The table lists band gap, ionisation energy and electron affinity for 9 films with (11-20) faces, all computed with rSCAN in VASP. Relaxation was done separately, with PBEsol.

| crystal | crystal structure | film | band gap (eV) | ionisation energy (eV) | electron affinity (eV) |
|---|---|---|---|---|---|
| Al2PN(11-20) | P3m1 | 6.9 Å | 1.929 | 5.6 | 3.63 |
| RbKCl2(11-20) | R-3m | 11.3 Å | 5.028 | 6.1 | 1.03 |
| ScAlN2(11-20) | R-3m | 9.1 Å | 1.280 | 4.0 | 2.68 |
| CsLuS2(11-20) | P6_3/mmc | 9.9 Å | 2.521 | 4.2 | 1.66 |
| Al2O3(11-20) | R-3 | 9.6 Å | 4.247 | 7.7 | 3.47 |
| CaPbS2(11-20) | R-3m | 8.1 Å | 2.133 | 4.6 | 2.51 |
| AlGaSbAs(11-20) | R3m | 10.5 Å | 0.760 | 5.1 | 4.34 |
| LiAlO2(11-20) | R-3m | 7.0 Å | 3.850 | 6.0 | 2.13 |
| Mg4TeS3(11-20) | P3m1 | 6.2 Å | 3.117 | 6.0 | 2.85 |

Crystals with a higher ionisation energy mostly have a larger band gap too. Al2PN(11-20) breaks the pattern relative to CsLuS2(11-20), with a higher ionisation energy (5.6 eV vs 4.2 eV) but a smaller band gap (1.929 eV vs 2.521 eV). The largest band gap belongs to RbKCl2(11-20) (5.028 eV) and the smallest to AlGaSbAs(11-20) (0.760 eV). The ionisation energy of RbKCl2(11-20) and Mg4TeS3(11-20) is nearly the same, 6.1 eV vs 6.0 eV, while the band gap is 5.028 eV vs 3.117 eV.